Using Quantum ESPRESSO, the maximum zone-centre phonon frequency without LO shift and density of the 10 crystals of space group Cmmm collected in this table were computed with PBEsol.

| crystal | max. phonon at Γ, no LO shift (cm⁻¹) | density (g/cm³) |
|---|---|---|
| HfGe3O8 | 825 | 7.1 |
| ZrTiO4 | 785 | 4.9 |
| RuGeO4 | 781 | 6.6 |
| Sc2GaInN4 | 628 | 6.2 |
| CaCdF4 | 441 | 4.1 |
| MnZnCl2F2 | 395 | 4.0 |
| Ni3Pd | 304 | 10.1 |
| VMo | 286 | 8.7 |
| TiMo3 | 259 | 9.1 |
| TlBiBr4 | 157 | 5.2 |

Here the density and the maximum zone-centre phonon frequency without LO shift appear to be largely unrelated. At the upper end of the range of density lies Ni3Pd with 10.1 g/cm³, and at the lower end MnZnCl2F2 with 4.0 g/cm³.